## Ionisation energy, minimum direct gap and electron affinity for a set of films that contain cadmium

This table holds 17 films that contain cadmium. For each one it gives the ionisation energy, minimum direct gap and electron affinity, as calculated with PBE0@PBE in GPAW. The structures used here come from an earlier relaxation with PBE.

```
crystal          crystal structure    film  ionisation energy (eV)  minimum direct gap (eV)  electron affinity (eV)
Zn2CdO3(010)                  Imm2  20.4 Å                   7.786                    2.287                    5.50
Cd2As2O7(110)                 C2/m   5.6 Å                   9.230                    4.596                    4.77
CdF2(111)                 fluorite  15.9 Å                  10.388                    6.111                    4.57
CdS(110)               zinc blende  14.6 Å                   7.016                    2.952                    4.06
Tl2CdSnTe4(100)              I-42m   4.3 Å                   5.905                    2.250                    4.03
CdSe2(001)                    Pa-3  10.1 Å                   5.818                    2.311                    3.78
CdHgS2(11-20)                  R3m   4.2 Å                   6.789                    3.176                    3.61
Zn2CdSe3(010)                 Imm2   6.2 Å                   6.793                    3.240                    3.55
CdZnS2(11-20)                  R3m   8.0 Å                   7.175                    3.671                    3.50
CdTe(110)              zinc blende   9.4 Å                   6.147                    2.721                    3.43
BeCdTeSe(11-20)               P3m1  10.4 Å                   6.390                    3.090                    3.30
Cd4SeS3(010)                    Cm   4.2 Å                   7.122                    3.892                    3.23
CaCd2As2(11-20)              P-3m1   4.5 Å                   5.419                    2.248                    3.17
ZnCdTe2(11-20)                 R3m   6.8 Å                   6.130                    2.990                    3.14
CaCdF4(101)                 P4/mmm   9.5 Å                  10.119                    7.113                    3.07
Mg2CdO3(010)                  Immm   4.5 Å                   6.636                    3.849                    2.79
ZrCdSeC(11-20)                P3m1   6.0 Å                   4.247                    2.656                    1.81
```

As a rule, the minimum direct gap is larger where the ionisation energy is higher. The rule does not always hold. Among the departures from this tendency is Zn2CdO3(010). Its ionisation energy of 7.786 eV exceeds the 6.390 eV of BeCdTeSe(11-20), whereas its minimum direct gap (2.287 eV) is smaller than the 3.090 eV found for BeCdTeSe(11-20).